The table below collects the net spin moment per atom, density and formation energy for 8 crystals of space group P6_3mc. Every value comes from a PBEsol calculation carried out in the unnamed code.

| crystal | net moment per atom (μB) | density (g/cm³) | formation energy (eV/atom) |
|---|---|---|---|
| Na6MnO4 | 0.454 | 2.9 | -1.2626 |
| CaFeSO | 0.991 | 3.7 | -1.6272 |
| Li6MnO4 | 0.455 | 2.6 | -1.6573 |
| Ti3VO8 | 0.083 | 4.1 | -2.8358 |
| Rb6MnO4 | 0.450 | 4.4 | -1.1113 |
| MnAg6O4 | 0.168 | 7.9 | -0.2812 |
| MnInCu4 | 0.697 | 8.8 | 0.0637 |
| K6MnO4 | 0.454 | 2.9 | -1.1867 |

Of all entries, MnInCu4 has the highest formation energy, at 0.0637 eV/atom, while Ti3VO8 has the lowest formation energy, at -2.8358 eV/atom. The densities and formation energies in the table broadly rise together, so that a crystal with a higher density usually also has a higher formation energy. An example that runs the other way is Ti3VO8, whose density of 4.1 g/cm³ is higher than the 2.9 g/cm³ of Na6MnO4, while its formation energy, -2.8358 eV/atom, is lower than the -1.2626 eV/atom found for Na6MnO4.